**Screening results: effective electron mass and minimum direct gap for crystals of three elements**

For this screening we calculated the effective electron mass and minimum direct gap of 8 crystals of three elements using revPBE+D3(BJ) as implemented in Quantum ESPRESSO 7.5, and the results are collected in the table. Before these calculations, all structures had been relaxed with PBEsol.

\begin{tabular}{lrrr}
\hline
crystal & structure & electron mass (mₑ) & minimum direct gap (eV) \\
\hline
Ba2HgO3 & C2/c & 0.52 & 1.39 \\
GaAl3N4 & P3m1 & 0.28 & 3.42 \\
GaAlN2 & P3m1 & 0.25 & 2.85 \\
Ga2AsP & Pmn2\_1 & 0.17 & 0.98 \\
Ca3SbN & Pm-3m & 0.15 & 0.38 \\
AlGa2As3 & I-4m2 & 0.06 & 0.92 \\
Ga2CS & R3m & 0.33 & 1.23 \\
Mg2SiO4 & spinel & 0.40 & 5.19 \\
\hline
\end{tabular}

Crystals with a larger effective electron mass mostly have a larger minimum direct gap as well, though the trend is not strict. Compare Ba2HgO3 with GaAl3N4: the effective electron mass is larger for Ba2HgO3 (0.52 mₑ against 0.28 mₑ), while the minimum direct gap is smaller (1.39 eV against 3.42 eV).